The numbers below are calculated, not measured. They give electron affinity, ionisation energy, mean nearest-neighbour distance and band gap for 7 films that contain selenium, from PBEsol runs in Quantum ESPRESSO.

| crystal | crystal structure | film | electron affinity (eV) | ionisation energy (eV) | mean nearest-neighbour distance (Å) | band gap (eV) |
|---|---|---|---|---|---|---|
| MgZn2Se3(010) | Imm2 | 18.3 Å | 4.16 | 6.006 | 2.44 | 1.842 |
| Zn4CdSeS4(11-20) | R3m | 5.8 Å | 3.77 | 5.891 | 2.30 | 2.117 |
| ZnCd3Se4(11-20) | P3m1 | 10.5 Å | 4.30 | 5.737 | 2.53 | 1.436 |
| ZnCd2SeS2(010) | Imm2 | 18.2 Å | 4.46 | 5.715 | 2.40 | 1.255 |
| Cd5Te4Se(100) | I-4m2 | 9.1 Å | 4.01 | 5.306 | 2.72 | 1.296 |
| Cd2Pb3Te4Se(11-20) | R-3m | 8.8 Å | 4.13 | 4.786 | 2.85 | 0.661 |
| PbSe(001) | rock salt | 6.1 Å | 3.26 | 4.385 | 2.79 | 1.125 |

For mean nearest-neighbour distance, Cd2Pb3Te4Se(11-20) is at the top with 2.85 Å. Zn4CdSeS4(11-20) is at the bottom with 2.30 Å. If you sort by mean nearest-neighbour distance, the ionisation energy mostly drops as you go. A larger mean nearest-neighbour distance tends to mean a lower ionisation energy. The trend breaks for MgZn2Se3(010) and Zn4CdSeS4(11-20). Their mean nearest-neighbour distances are 2.44 Å and 2.30 Å, their ionisation energies 6.006 eV and 5.891 eV. So MgZn2Se3(010) has the larger mean nearest-neighbour distance but a higher ionisation energy.